**Band gap and surface energy calculated for films that contain bromine**

The following table contains band gap and surface energy for 15 films that contain bromine. The values were calculated with GPAW at the PBEsol level.

| crystal | crystal structure | film | band gap (eV) | surface energy (J/m²) |
|---|---|---|---|---|
| Rb2SbBr6(111) | Fm-3m | 12.3 Å | 0.0 | 0.06 |
| Li4BrCl3(010) | C2/m | 3.6 Å | 5.0 | 0.26 |
| NbSeBr(001) | F-43m | 5.2 Å | 0.0 | 0.31 |
| Rb2CuBr2Cl2(001) | Cmce | 3.6 Å | 0.6 | 0.13 |
| TlBr(110) | rock salt | 13.9 Å | 2.3 | 0.16 |
| K2BrCl(11-20) | R-3m | 9.0 Å | 4.1 | 0.25 |
| CsZrBr3(10-10) | P6_3/mmc | 20.7 Å | 0.0 | 0.10 |
| AlSnBrN2(100) | I-4m2 | 7.4 Å | 0.0 | 0.72 |
| BaBiBrO2(100) | I4mm | 8.1 Å | 2.1 | 0.56 |
| Cs5Br4Cl(100) | I4/m | 5.6 Å | 4.1 | 0.13 |
| H4BrN(110) | P-43m | 11.2 Å | 3.8 | 0.19 |
| LiAlBr4(100) | Cmmm | 4.2 Å | 0.0 | 0.79 |
| YTlBr4(010) | Cmmm | 15.7 Å | 2.8 | 0.03 |
| Zn6As3BrCl2(10-10) | P31m | 6.2 Å | 1.4 | 0.30 |
| CsBrF(110) | I4/mmm | 9.1 Å | 2.7 | 0.09 |

The values in the table give no indication of a clear link between the surface energy and the band gap. Of all entries, the surface energy is highest for LiAlBr4(100) (0.79 J/m²) and lowest for YTlBr4(010) (0.03 J/m²).